Comparing crystals of space group P4/mmm by Poisson's ratio and Young's modulus

The table brings together 8 crystals of space group P4/mmm and their Poisson's ratio and Young's modulus, every figure the result of a calculation with MACE-MPA-0, run in MACE.

| crystal | Poisson's ratio | Young's modulus (GPa) |
|---|---|---|
| BaSr2Ru3O9 | 0.3425 | 158 |
| KTlI2 | 0.2969 | 17 |
| TiNb2Ru3 | 0.3615 | 177 |
| MnZn4Ni3 | 0.3135 | 147 |
| Y3Zn2Pd | 0.2856 | 82 |
| Ba2RuPbO6 | 0.2604 | 144 |
| ZrInN2 | 0.3182 | 189 |
| HfNiSi2 | 0.3534 | 154 |

On the whole, crystals with a higher Young's modulus also have a higher Poisson's ratio, though the rule is not strict. The comparison of Ba2RuPbO6 with KTlI2 goes against the trend. With 144 GPa to 17 GPa, Ba2RuPbO6 has the higher Young's modulus, but with 0.2604 to 0.2969, its Poisson's ratio is the lower of the two. TiNb2Ru3 has the highest Poisson's ratio in the table, 0.3615, and Ba2RuPbO6 the lowest Poisson's ratio, 0.2604.